**Values of longitudinal speed of sound, shear modulus and Debye temperature for crystals that contain arsenic**

Values of longitudinal speed of sound, shear modulus and Debye temperature are given for 14 crystals that contain arsenic. They were obtained from SevenNet-0+D3(BJ) calculations run in SevenNet.

```
crystal      structure  longitudinal speed of sound (km/s)  shear modulus (GPa)  elastic Debye temperature (K)
In2BiAs          P-4m2                                 2.9                 8.99                         124.11
AlIn6As6P           Cm                                 3.9                19.05                         212.16
MgCdGe2As4         I-4                                 3.9                13.25                         190.61
In3As2P          I-4m2                                 4.0                21.78                         224.16
Ga3AsP2O12          C2                                 4.4                25.17                         361.18
AlIn2AsN2           Cm                                 4.5                23.42                         262.65
ZnAlGaSiAs4        I-4                                 4.7                24.19                         273.46
Al2In4AsPN4         Cm                                 4.7                25.61                         282.41
ZnAlAsSe           R3m                                 4.7                25.71                         281.61
Al3Ga4As7           P1                                 4.9                29.81                         299.00
Al3Ga4As7           C2                                 4.9                29.84                         299.15
ZnAl2SiAs4       I-42m                                 5.0                26.25                         297.90
Al4SbAs3            Cm                                 5.1                27.16                         304.13
Al5As4P            R3m                                 6.0                34.39                         372.36
```

The longitudinal speed of sound is highest for Al5As4P and lowest for In2BiAs, at 6.0 km/s and 2.9 km/s respectively. A higher longitudinal speed of sound mostly goes with a higher shear modulus in these crystals. A deviation: Al4SbAs3 has longitudinal speed of sound 5.1 km/s and shear modulus 27.16 GPa, while Al3Ga4As7 (C2) has longitudinal speed of sound 4.9 km/s and shear modulus 29.84 GPa. Although the longitudinal speed of sound of Al4SbAs3 is higher, its shear modulus is lower. Mean longitudinal speed of sound: 4.8 km/s for the 10 crystals that contain aluminium, 3.8 km/s for the rest.